## Point defects in crystals that contain arsenic: change in volume per atom and distance to the site's neighbours

Calculations with AM05 in SIESTA 5.4.2 gave the change in volume per atom and distance to the site's neighbours shown here. The set covers 8 point defects in crystals that contain arsenic.

```
crystal     crystal structure                      defect  change in volume (%)  mean distance to neighbours (Å)
In5Sb4As                  R3m                      25% Te                  3.98                           2.9501
BaRh2As2               I4/mmm                      25% Ru                  0.26                           2.4207
Li4Zn4As3P              P-43m  In-doped, cell of 24 atoms                  4.28                           2.6786
Ba3AsN                  Pm-3m                    12.5% Te                  0.72                           3.9183
Ga2AsP                    R3m                    12.5% Si                  0.49                           2.3857
BaFe2As2               I4/mmm                      10% Co                  0.11                           2.3183
ScAl2InAs4               P3m1                      25% Hg                  1.86                           2.6086
CdAs2                  I4_122                      25% Bi                  5.56                           2.8775
```

In most cases, where the change in volume per atom is larger, the distance to the site's neighbours is larger. In-doped Li4Zn4As3P goes against this. Its change in volume per atom is larger than that of Ba3AsN with 12.5% Te (4.28 % against 0.72 %). Yet its distance to the site's neighbours is smaller (2.6786 Å against 3.9183 Å). Of all entries, Ba3AsN with 12.5% Te shows the largest distance to the site's neighbours, 3.9183 Å. At the other end is BaFe2As2 with 10% Co, with 2.3183 Å.